# Table of band gap, mean nearest-neighbour distance and density for crystals with the wurtzite structure

The table lists band gap, mean nearest-neighbour distance and density for 7 crystals with the wurtzite structure. All values are calculated with revTPSS in VASP.

| crystal | band gap (eV) | mean nearest-neighbour distance (Å) | density (g/cm³) |
|---|---|---|---|
| CuSe | 0.000 | 2.3432 | 5.9 |
| InAs | 0.000 | 2.6464 | 5.5 |
| GaAs | 0.664 | 2.4520 | 5.3 |
| BAs | 1.012 | 2.0665 | 5.2 |
| MgTe | 2.766 | 2.8057 | 3.7 |
| AlAs | 1.826 | 2.4599 | 3.7 |
| AlN | 4.109 | 1.8942 | 3.2 |

Going down the group in BAs 1.012 eV, AlAs 1.826 eV, GaAs 0.664 eV, InAs 0.000 eV, band gap changes without a steady direction. Mostly, a crystal with a larger band gap has a lower density. Crystals that contain arsenic (4 of them) average 0.876 eV in band gap, against 2.292 eV for the others.